This table holds 12 carbon vacancies. For each one it gives the maximum shift of a host atom and outward shift of the neighbours, as calculated with MACE-MPA-0 in MACE 0.3.16.

| crystal | crystal structure | defect | max. shift of a host atom (Å) | mean outward shift of neighbours (Å) |
|---|---|---|---|---|
| Al4C3 | R-3m | C vacancy (5-fold site), +1.5% biaxial strain in the (0001) plane, cell of 48 atoms | 0.314 | 0.071 |
| Sc2CS | R3m | C vacancy, cell of 27 atoms | 0.236 | 0.172 |
| ZrSiC2 | P6_3mc | C vacancy (3-fold site), cell of 31 atoms | 0.533 | 0.400 |
| In2CS | R3m | C vacancy, cell of 27 atoms | 0.593 | 0.177 |
| HfTa4C5 | C2/m | C vacancy (next to 6 Ta), cell of 29 atoms | 0.055 | 0.054 |
| Zr2Hf2C3N | R3m | C vacancy (next to 6 Hf), cell of 31 atoms | 0.084 | 0.075 |
| MoSi4C5 | P3m1 | C vacancy (site 3 of 5), cell of 39 atoms | 0.084 | −0.037 |
| TiC | zinc blende | C vacancy, cell of 31 atoms | 0.140 | 0.140 |
| Zr2CN | P-3m1 | C vacancy (site 1 of 2), cell of 35 atoms | 0.136 | 0.116 |
| Si4Ge3C | P-43m | C vacancy, cell of 31 atoms | 1.748 | −0.231 |
| Hf3MoC4 | R-3m | C vacancy (next to 3 Hf and 3 Mo), cell of 31 atoms | 0.140 | 0.094 |
| Si7SnC8 | F-43m | C vacancy (next to 3 Si and 1 Sn), cell of 31 atoms | 0.454 | −0.055 |

In this table, the outward shift of the neighbours and the maximum shift of a host atom show no clear relation. The mean outward shift of the neighbours is 0.197 Å for the 3 crystals that contain zirconium, and 0.043 Å for the rest.